Calculated mean nearest-neighbour distance and density for a set of crystals with the zinc-blende structure

The following table reports calculated values of the mean nearest-neighbour distance and density for 16 crystals with the zinc-blende structure, obtained at the PET-MAD-S 1.6 level in UPET 0.3.1. Unlike the other entries, the mean atomic mass is taken from the formula rather than from the calculations.

```
crystal,mean nearest-neighbour distance (Å),mean atomic mass (u),density (g/cm³)
ZnO,1.97,40.7,5.731
GeC,1.98,42.3,5.895
WC,2.03,97.9,12.671
BeS,2.11,20.5,2.363
HfN,2.12,96.2,10.899
ZnS,2.33,48.7,4.132
ZnSe,2.45,72.2,5.273
TiGe,2.52,60.2,4.082
MgSe,2.58,51.6,3.248
AgCl,2.60,71.7,4.419
CuI,2.60,95.2,5.824
SiSn,2.61,73.4,4.449
ZnTe,2.65,96.5,5.619
GeSn,2.66,95.7,5.463
BiAs,2.89,142.0,6.375
BiTe,3.14,168.3,5.879
```

The data suggest that the mean nearest-neighbour distance is generally larger in crystals whose mean atomic mass is higher. One pair that goes against it is WC and AgCl. Although WC has the higher mean atomic mass, 97.9 u compared with 71.7 u, its mean nearest-neighbour distance of 2.03 Å is smaller than the 2.60 Å of AgCl.